**Band gaps of crystals that contain zinc**

Calculations with optB86b-vdW+U, performed in VASP 6.6.1, provide the band gaps of the 11 crystals that contain zinc gathered in the following table. The geometries were taken from an earlier relaxation with r2SCAN. The mean atomic mass simply reflects the formula of each crystal and is not a calculated result.

```
crystal        structure  mean atomic mass (u)  band gap (eV)
Mg2ZnO3            P-6m2                  27.0            2.4
Mg2ZnO3         P6_3/mmc                  27.0            2.6
Mg2ZnO3            P-3m1                  27.0            2.7
ZnS                  R3m                  48.7            2.5
Zn6SeS5             P31m                  52.6            2.4
Zn2SeS                Cm                  60.4            2.1
Zn6Se5S             P31m                  68.3            1.8
ZnCd5S6             P3m1                  68.3            1.1
ZnSe            wurtzite                  72.2            1.6
ZnCu2GeTe2Se2         P1                  84.8            0.3
Zn2PbTe2Se            Cm                 112.0            0.5
```

- In terms of band gap, the table spans from ZnCu2GeTe2Se2, at 0.3 eV, up to Mg2ZnO3 (P-3m1), at 2.7 eV.
- On the whole, the mean atomic mass is lower where the band gap is larger, although the trend is not strict.
- Not every pair follows this pattern. Although ZnS has a larger band gap than Mg2ZnO3 (P-6m2), 2.5 eV versus 2.4 eV, its mean atomic mass of 48.7 u is higher than that of Mg2ZnO3 (P-6m2), which is 27.0 u.
- For the 3 entries that contain oxygen, the mean band gap comes to 2.6 eV. The other entries average 1.5 eV.